Calculations with PBE, run in the unnamed code, gave the density and volume per atom of 9 crystals that contain tellurium, which are listed in the table.

| crystal | structure | density (g/cm³) | volume per atom (Å³) |
|---|---|---|---|
| Mg2CdTe3 | P3m1 | 4.29 | 35.06 |
| MgCdTe3 | P6/mmm | 4.39 | 39.34 |
| SrTe | rock salt | 4.71 | 37.92 |
| Sc2GeTe5 | Cmmm | 4.99 | 33.31 |
| Be4TeSe3 | Pm-3m | 5.01 | 16.60 |
| Be3CdTe4 | P-4m2 | 5.25 | 25.69 |
| MoTe5 | P-62m | 6.20 | 32.74 |
| PtTe | wurtzite | 9.84 | 27.22 |
| RhRu4Te | F-43m | 10.90 | 16.12 |

Across the table, the volume per atom was generally smaller for crystals whose density was higher. MoTe5 did not follow this tendency. Its density was higher than that of Be4TeSe3 (6.20 g/cm³ against 5.01 g/cm³), yet its volume per atom was larger, at 32.74 Å³ against 16.60 Å³. Although MoTe5 had the larger volume per atom, it was the denser of the two because its atoms were heavier on average, at 122.33 u against 50.07 u for Be4TeSe3. A nearly equal density did not mean a similar volume per atom: Sc2GeTe5 (4.99 g/cm³) and Be4TeSe3 (5.01 g/cm³) gave a volume per atom of 33.31 Å³ and 16.60 Å³, respectively.